Using Elk 10.4.9 at the LDA level, we calculated the Fermi velocities of 10 crystals that contain selenium. The results are tabulated below. Before these calculations, all structures had been relaxed with r2SCAN. Unlike the other columns, the mean atomic mass requires no calculation, as it is fixed by the formula.

| crystal | mean Fermi velocity (×10⁵ m/s) | mean atomic mass (u) |
|---|---|---|
| PdSe (P4_2/mmc) | 2.376 | 93 |
| GaSe (I4/mmm) | 4.003 | 74 |
| Cd2SeS (R-3m) | 3.228 | 84 |
| SnSe (P4_2/mmc) | 5.509 | 99 |
| HgSe (rock salt) | 6.572 | 140 |
| YSe (rock salt) | 8.129 | 84 |
| GaSe (rock salt) | 9.868 | 74 |
| GaSe (zinc blende) | 4.045 | 74 |
| NiSe (P4_2/mmc) | 1.935 | 69 |
| PtSe (P4_2/mmc) | 2.162 | 137 |

No clear trend links the mean atomic mass to the Fermi velocity across this set. GaSe (rock salt) tops the table for Fermi velocity with 9.868 ×10⁵ m/s, while NiSe comes last with 1.935 ×10⁵ m/s.